**Results for crystals of space group P6_3/mmc: transverse speed of sound, Young's modulus and elastic constant C12**

The table covers 9 crystals of space group P6_3/mmc. Its columns give the transverse speed of sound, Young's modulus and elastic constant C12. Every value comes from a calculation with PBEsol in VASP 6.6.1.

| crystal | transverse speed of sound (km/s) | Young's modulus (GPa) | C12 (GPa) |
|---|---|---|---|
| TiBeSi | 5.367 | 261.44 | 71 |
| ZrBeSi | 4.960 | 287.59 | 69 |
| HfBeSi | 3.815 | 297.22 | 76 |
| KNbS2 | 3.467 | 123.99 | 51 |
| Li3Sb | 2.856 | 58.76 | 16 |
| Hf2RuC | 2.691 | 249.15 | 108 |
| GaAuO2 | 2.378 | 158.01 | 103 |
| K3Mo2IO7 | 1.526 | 22.66 | 17 |
| K3Bi | 1.391 | 15.24 | 11 |

- The transverse speed of sound ranges from 1.391 km/s for K3Bi to 5.367 km/s for TiBeSi.
- Crystals with a higher transverse speed of sound mostly have a higher Young's modulus as well.
- TiBeSi is an exception. Its transverse speed of sound is higher than that of HfBeSi, 5.367 km/s against 3.815 km/s. Yet its Young's modulus is lower, 261.44 GPa against 297.22 GPa.
- Of the crystals listed, 3 contain beryllium. Their transverse speed of sound averages 4.714 km/s, against 2.385 km/s for the others.
- Going down a group changes one element in TiBeSi 5.367 km/s, ZrBeSi 4.960 km/s, HfBeSi 3.815 km/s. The transverse speed of sound decreases at each step.